Here are ionisation energy, electron affinity and band gap of 6 sheets that contain molybdenum. Every number comes from an LDA calculation in PySCF 2.15.1. The input structures are PBE+D3(BJ)-relaxed.

| crystal | form | ionisation energy (eV) | electron affinity (eV) | band gap (eV) |
|---|---|---|---|---|
| WMoSe4 | 2 layers | 5.051 | 3.96 | 1.1 |
| WMoS4 | 3 layers | 5.258 | 4.26 | 1.0 |
| MoTeSe | 4 layers | 4.336 | 3.94 | 0.4 |
| Mo2SeS3 | single layer | 5.829 | 4.09 | 1.7 |
| Mo2TeS3 | 2 layers | 5.910 | 4.92 | 1.0 |
| MoSe2 | 2 layers | 5.206 | 4.13 | 1.1 |

Ionisation energy ranges from 4.336 eV for MoTeSe to 5.910 eV for Mo2TeS3. Crystals with a larger electron affinity tend to have a higher ionisation energy as well, though not without exceptions. The tendency breaks for WMoS4 and Mo2SeS3. Although the electron affinity of WMoS4 (4.26 eV) is larger than that of Mo2SeS3 (4.09 eV), the ionisation energy of WMoS4 (5.258 eV) is lower than that of Mo2SeS3 (5.829 eV). For the 3 entries that contain sulfur, the average ionisation energy comes to 5.666 eV, and for the remainder to 4.864 eV.